The table lists the effective electron mass and formation energy of 15 crystals of four elements. All values were calculated with PBE in GPAW.

```
crystal             electron mass (mₑ)  formation energy (eV/atom)
Zn2Cd2Te3Se (Pmm2)                0.06                      -0.495
AlGaInN3 (P3m1)                   0.12                      -0.451
Ge5Te3SeS (Cm)                    0.19                      -0.139
ZrTiGe2O6 (P4/mmm)                0.27                      -1.993
Cs3KAg2Sb2 (Pm)                   0.29                      -0.398
Mg4SiGeO8 (C2/m)                  0.35                      -2.453
HfSi2SnO8 (P-1)                   0.37                      -2.423
KNaH2S2 (Pm)                      0.39                      -0.715
ZrHfGe2O8 (I-4m2)                 0.49                      -2.523
CaZnPI (R3m)                      0.51                      -0.976
HfSi2GeO8 (Cm)                    0.52                      -2.377
ZrTi2GeO8 (Imm2)                  0.90                      -2.707
TiSnPb2O6 (R3m)                   0.97                      -1.813
ZrSi2SnO8 (P1)                    1.04                      -2.463
Zr2HfSiO8 (I-4)                   2.99                      -3.222
```

The highest formation energy here is -0.139 eV/atom, for Ge5Te3SeS. The lowest is -3.222 eV/atom, for Zr2HfSiO8. Crystals with a larger effective electron mass mostly have a lower formation energy. The tendency has exceptions. Compare CaZnPI with Mg4SiGeO8. The effective electron mass of CaZnPI is larger, at 0.51 mₑ versus 0.35 mₑ. Its formation energy, at -0.976 eV/atom versus -2.453 eV/atom, is higher all the same. CaZnPI and HfSi2GeO8 have nearly the same effective electron mass, at 0.51 mₑ and 0.52 mₑ. Their formation energy differs clearly, at -0.976 eV/atom and -2.377 eV/atom.